**Crystals of space group I-4m2: effective electron mass, elastic constant C12 and Debye temperature**

For 10 crystals of space group I-4m2, the effective electron mass, elastic constant C12 and Debye temperature were calculated with PBEsol using Quantum ESPRESSO. The results are collected in the following table.

| crystal | electron mass (mₑ) | C12 (GPa) | elastic Debye temperature (K) |
|---|---|---|---|
| Ti2SiGeO8 | 3.8 | 123 | 694.9 |
| TiSi2SnO8 | 2.2 | 81 | 692.9 |
| MgZn2O3 | 0.2 | 77 | 432.6 |
| SiGeSn2O8 | 0.2 | 74 | 557.0 |
| Sc2AlN3 | 0.6 | 73 | 564.6 |
| Al3P2N | 0.2 | 57 | 591.5 |
| Zn3SeS2 | 0.1 | 38 | 322.6 |
| Ga2BP3 | 0.3 | 37 | 532.3 |
| Mg3Se2S | 0.2 | 30 | 267.6 |
| MgCd2Te3 | 0.1 | 25 | 164.9 |

In general, the Debye temperature is higher where the effective electron mass is larger. Against this tendency, Ga2BP3 has a larger effective electron mass than Al3P2N (0.3 mₑ and 0.2 mₑ) but a lower Debye temperature (532.3 K and 591.5 K). Averaged over the 3 crystals that contain silicon, the effective electron mass is 2.1 mₑ. The average for the other crystals is 0.2 mₑ.